Volume per atom, formation energy and band gap across crystals that contain gallium

For each of 17 crystals that contain gallium, we calculated the volume per atom, formation energy and band gap with r2SCAN, using VASP 6.6.1. It should be kept in mind that such calculations cannot tell us whether every one of these crystals can actually be made. Some are known only on paper.

| crystal | structure | volume per atom (Å³) | formation energy (eV/atom) | band gap (eV) |
|---|---|---|---|---|
| GaIn5Sb6 | C2/m | 27.5 | -0.029 | 0.0 |
| NbGa2W5 | P-4m2 | 15.6 | -0.032 | 0.0 |
| Ga3InSb4 | P3m1 | 30.4 | -0.203 | 0.0 |
| GaIn5Sb6 | Cm | 34.2 | -0.232 | 0.0 |
| Ga3In2Sb3P2 | Imm2 | 27.3 | -0.284 | 0.6 |
| Ga4AsN3 | Cm | 13.9 | -0.306 | 0.0 |
| AlGaIn2Se4 | I222 | 26.2 | -0.419 | 0.0 |
| Ga3AlAs4 | Amm2 | 22.8 | -0.495 | 1.2 |
| Al2GaInSe4 | I222 | 25.0 | -0.543 | 0.0 |
| AlGa3P4 | P-4m2 | 20.3 | -0.576 | 1.9 |
| Sc2GaIn2N5 | R-3m | 11.5 | -0.868 | 2.1 |
| AlGaRh2 | P-3m1 | 13.4 | -0.948 | 0.0 |
| AlGa2N3 | R3 | 11.1 | -1.012 | 3.1 |
| Sc2GaInN4 | Cmmm | 11.3 | -1.075 | 0.9 |
| GaInAg2O4 | P2/c | 13.4 | -1.343 | 0.8 |
| Zn2Ga3InO8 | R-3m | 11.0 | -1.952 | 2.6 |
| Y3GaCu4O8 | C2/m | 14.3 | -2.293 | 1.7 |

Sorting the table by formation energy shows the volume per atom mostly increasing along with it. The rule does not hold for every pair. Although NbGa2W5 has the higher formation energy (-0.032 eV/atom, compared with -0.419 eV/atom for AlGaIn2Se4), its volume per atom of 15.6 Å³ is smaller than the 26.2 Å³ of AlGaIn2Se4. Likewise, Sc2GaIn2N5 has a higher formation energy than Y3GaCu4O8 (-0.868 eV/atom and -2.293 eV/atom), and yet the volume per atom is smaller for Sc2GaIn2N5, with 11.5 Å³ as opposed to 14.3 Å³ for Y3GaCu4O8. The volume per atom ranges from 11.0 Å³ for Zn2Ga3InO8 to 34.2 Å³ for GaIn5Sb6 (Cm).